I ran r2SCAN calculations in the unnamed plane-wave code for 6 crystals that contain sulfur and collected their band gap and refractive index in the table below. The geometries come from an earlier relaxation with PBEsol. I did not calculate the mean atomic mass. It is fixed by the formula of each crystal.

```
crystal    structure  band gap (eV)  mean atomic mass (u)  long-wavelength refractive index
MgZnS2         P-4m2            3.3                  38.5                             2.130
TaCu3S4        P-43m            2.1                  62.5                             2.449
NbCu3S4        P-43m            1.8                  51.5                             2.513
AlGa2InS6         R3            1.7                  47.4                             2.846
AgGaS2         I-42d            1.5                  60.4                             2.538
ScTlS2      P6_3/mmc            1.1                  78.4                             2.869
```

As a rule in this table, a larger band gap goes together with a lower refractive index. One pair that does not fit is AlGa2InS6 (band gap 1.7 eV, refractive index 2.846) and AgGaS2 (band gap 1.5 eV, refractive index 2.538). The band gap of AlGa2InS6 is larger, and still its refractive index is higher. The band gap ranges from 1.1 eV for ScTlS2 to 3.3 eV for MgZnS2.